Surface energy, mean nearest-neighbour distance and band gap of films with (010) faces that contain arsenic

The table below gives surface energy, mean nearest-neighbour distance and band gap for 9 films with (010) faces that contain arsenic. All values were obtained from LDA calculations carried out in VASP 6.6.1.

```
crystal          crystal structure   film  surface energy (J/m²)  mean nearest-neighbour distance (Å)  band gap (eV)
AlCoNiAs(010)               Pmc2_1  5.7 Å                   2.42                               2.2735           0.00
Al3GaSbAs3(010)                 Cm  4.1 Å                   0.68                               2.4119           1.59
GaAl3As4(010)                   Cm  6.0 Å                   0.85                               2.4177           0.89
AlIn2As2P(010)                  Cm  6.2 Å                   0.81                               2.4418           0.40
CeRhAs(010)                   Pnma  6.5 Å                   1.51                               2.4775           0.15
Nb2AsP(010)                   Imm2  6.8 Å                   2.80                               2.4831           0.00
AlIn2SbAs2(010)               Imm2  4.3 Å                   0.57                               2.5389           0.95
ZrAs2(010)                    Pnma  7.3 Å                   1.54                               2.6279           0.00
RbKRe4As4(010)                C2/m  5.9 Å                   1.58                               2.6540           0.00
```

Averaged over the 5 crystals that contain aluminium, the band gap is 0.77 eV. For the remaining crystals, the average is 0.04 eV. A higher surface energy is mostly accompanied by a smaller band gap in this set, though not in every case. An example that departs from the trend is Al3GaSbAs3(010). Its surface energy of 0.68 J/m² lies above the 0.57 J/m² of AlIn2SbAs2(010), yet its band gap is larger: 1.59 eV against 0.95 eV.